## Crystals that contain tin: calculated minimum direct gap, formation energy and maximum zone-centre phonon frequency without LO shift

The table below lists the minimum direct gap, formation energy and maximum zone-centre phonon frequency without LO shift of 6 crystals that contain tin, calculated at the LAK level with VASP.

| crystal | structure | minimum direct gap (eV) | formation energy (eV/atom) | max. phonon at Γ, no LO shift (cm⁻¹) |
|---|---|---|---|---|
| SnC7 | P-43m | 1.8 | 1.413 | 1196 |
| MgSnN2 | P3m1 | 0.2 | -0.411 | 669 |
| SnPbO3 | cubic perovskite | 3.5 | -1.731 | 662 |
| SnO2 | rutile | 1.9 | -2.045 | 762 |
| SnSiO4 | F-43m | 3.7 | -2.226 | 1119 |
| Ca2TiSnO6 | Fm-3m | 3.7 | -2.918 | 891 |

The maximum zone-centre phonon frequency without LO shift ranges from 662 cm⁻¹ for SnPbO3 to 1196 cm⁻¹ for SnC7. Within this table, the minimum direct gap and the maximum zone-centre phonon frequency without LO shift show no clear relation to each other.